For 9 crystals of space group P3, the density, minimum optical phonon frequency and maximum zone-centre phonon frequency without LO shift listed here were obtained from calculations with MACE-MPA-0, carried out in MACE.

| crystal | density (g/cm³) | min. optical phonon at Γ (cm⁻¹) | max. phonon at Γ, no LO shift (cm⁻¹) |
|---|---|---|---|
| ZrSi2GeO8 | 2.5 | -36.10 | 1066.40 |
| HfSi2GeO8 | 3.2 | -32.34 | 1098.08 |
| CaLi2MgAsPO8 | 3.3 | -103.17 | 1055.11 |
| HfSi2CO8 | 3.4 | -120.03 | 1214.71 |
| Si2GeSnTe8 | 3.5 | -52.04 | 277.78 |
| K4NbSbO6 | 3.6 | 55.30 | 753.04 |
| Ba2Al3InO8 | 4.3 | -65.60 | 925.50 |
| Ta3Nb2VN6 | 10.8 | 83.85 | 528.30 |
| Ta2VN3 | 11.7 | 91.93 | 576.37 |

Of the crystals in the table, Ta2VN3 has the highest density, at 11.7 g/cm³, and ZrSi2GeO8 the lowest, at 2.5 g/cm³. Taken as a whole, the table shows a lower maximum zone-centre phonon frequency without LO shift for crystals whose density is higher.

Compare HfSi2CO8 and ZrSi2GeO8: the density is higher for HfSi2CO8 (3.4 g/cm³ against 2.5 g/cm³), whereas the maximum zone-centre phonon frequency without LO shift of HfSi2CO8 is higher (1214.71 cm⁻¹ against 1066.40 cm⁻¹). This does not follow the tendency. The same irregularity appears in the comparison of Ba2Al3InO8 with Si2GeSnTe8. Here the density of Ba2Al3InO8 (4.3 g/cm³) is higher than that of Si2GeSnTe8 (3.5 g/cm³), and yet the maximum zone-centre phonon frequency without LO shift of Ba2Al3InO8 is higher, 925.50 cm⁻¹ against 277.78 cm⁻¹. Averaged over the 6 crystals that contain oxygen, the density amounts to 3.4 g/cm³. For the others, the average is 8.7 g/cm³. In the table of phonon frequencies, a negative entry denotes an imaginary frequency. Such a value indicates that the structure is not stable in the form given. Calculations of this kind do not show whether all of these crystals can be made, and some of them exist only on paper.